Computed values for films with (010) faces: work function and density of states near the Fermi level

Here we have 10 films with (010) faces. For each one the table gives the work function and density of states near the Fermi level. These are calculated values, from PBE runs in Quantum ESPRESSO 7.5.

| crystal | crystal structure | film | work function (eV) | DOS within 0.2 eV of the Fermi level (states/eV per atom) |
|---|---|---|---|---|
| Hf2TiN3(010) | Immm | 6.7 Å | 2.4 | 0.365 |
| HfTiVN3(010) | Imm2 | 4.4 Å | 2.8 | 0.484 |
| Ba2PdO3(010) | Immm | 6.2 Å | 3.2 | 0.631 |
| ZrTa2C3(010) | Pmmn | 6.8 Å | 3.4 | 0.258 |
| ZrHfNi2(010) | – | 10 Å, Hf at the surface | 3.9 | 0.884 |
| WMoSi4(010) | P2_1/m | 9.1 Å | 4.3 | 0.487 |
| W3Mo2(010) | Fmmm | 6.8 Å | 4.8 | 0.920 |
| TiPtGe2(010) | Pmc2_1 | 12.9 Å | 4.8 | 0.765 |
| ReW(010) | – | 9 Å, Re at the surface | 5.0 | 1.085 |
| MgCu2O3(010) | Pmmn | 4.8 Å | 5.5 | 0.725 |

Which crystal has the largest work function? It is MgCu2O3(010), at 5.5 eV. The smallest belongs to Hf2TiN3(010), at 2.4 eV. The work function and the density of states near the Fermi level tend to rise together in this table. A crystal with a larger work function will most often have a higher density of states near the Fermi level. A few may break the pattern.

Not every pair follows the trend. For MgCu2O3(010) the work function is 5.5 eV and the density of states near the Fermi level is 0.725 states/eV per atom. For W3Mo2(010) they are 4.8 eV and 0.920 states/eV per atom. So MgCu2O3(010) has the larger work function, but its density of states near the Fermi level is lower. The mean work function is 3.0 eV for the 3 crystals that contain hafnium. It is 4.4 eV for the others in the table.